Films that contain silicon, with computed mean nearest-neighbour distance and surface energy

The following values of mean nearest-neighbour distance and surface energy were computed for 9 films that contain silicon. All calculations were performed with PET-OMat-S in UPET 0.3.1.

\begin{tabular}{lrrrr}
\hline
crystal & crystal structure & film & mean nearest-neighbour distance (Å) & surface energy (J/m²) \\
\hline
NbIrSi(001) & Pnma & 14.5 Å & 2.498 & 2.635 \\
CeFe2Si2(101) & I4/mmm & 7.3 Å & 2.218 & 2.018 \\
NiSi(100) & Pnma & 7.7 Å & 2.285 & 1.979 \\
Co2NiSi6(10-10) & P-3m1 & 9.8 Å & 2.296 & 1.729 \\
TiTaSiGe(010) & Cm & 5.4 Å & 2.525 & 1.586 \\
SiGeC(010) & Imm2 & 5.1 Å & 2.014 & 1.520 \\
Si2GeC(11-20) & R3m & 7.1 Å & 2.000 & 1.088 \\
SiO2(100) & rutile & 4.2 Å & 1.704 & 0.938 \\
SiGeO4(010) & Cmmm & 12.3 Å & 1.811 & 0.878 \\
\hline
\end{tabular}

If the crystals are compared pairwise, the one with the larger mean nearest-neighbour distance mostly also has the higher surface energy. If TiTaSiGe(010) is compared with CeFe2Si2(101), the tendency is seen to be reversed. The mean nearest-neighbour distance of TiTaSiGe(010) (2.525 Å) is larger than that of CeFe2Si2(101) (2.218 Å), whereas its surface energy (1.586 J/m²) is lower than that of CeFe2Si2(101) (2.018 J/m²). With mean nearest-neighbour distance values of 2.498 Å and 2.525 Å, NbIrSi(001) and TiTaSiGe(010) are nearly matched, but the surface energy of NbIrSi(001) (2.635 J/m²) differs clearly from that of TiTaSiGe(010) (1.586 J/m²). The 4 crystals that contain germanium have a mean surface energy of 1.268 J/m², whereas the mean for the others is 1.860 J/m². Of the crystals listed, NbIrSi(001) has the highest surface energy (2.635 J/m²), while SiGeO4(010) has the lowest surface energy (0.878 J/m²).